The density, mean nearest-neighbour distance and minimum direct gap of crystals of space group Fm-3m from calculation

The table lists the density, mean nearest-neighbour distance and minimum direct gap of 11 crystals of space group Fm-3m, calculated with SCAN in VASP.

```
crystal,density (g/cm³),mean nearest-neighbour distance (Å),minimum direct gap (eV)
Rb2TeBr6,4.088,2.9610,2.3
Ba2CaMoO6,5.668,2.1681,2.5
Sr2TiPbO6,6.461,2.1495,2.2
Rb2TeI6,4.385,3.2104,1.8
K3Bi,3.418,3.7198,0.6
Cs2AuSbCl6,4.386,2.8801,1.5
SrCaHf2O6,7.125,2.2062,4.3
SrHf2CdO6,8.036,2.2041,0.3
Rb2TeCl6,3.181,2.7874,2.9
Rb3ScCl6,2.544,2.8189,4.7
CaMoPb2O6,7.648,2.1397,2.1
```

The density tended to fall as the mean nearest-neighbour distance rose. The comparison of Rb2TeI6 with Rb2TeCl6 ran counter to this: a mean nearest-neighbour distance of 3.2104 Å against 2.7874 Å came with a density of 4.385 g/cm³ against 3.181 g/cm³, so the density of Rb2TeI6 was higher.

It should be kept in mind that such calculations did not determine whether each of these crystals can be made, as some are purely hypothetical.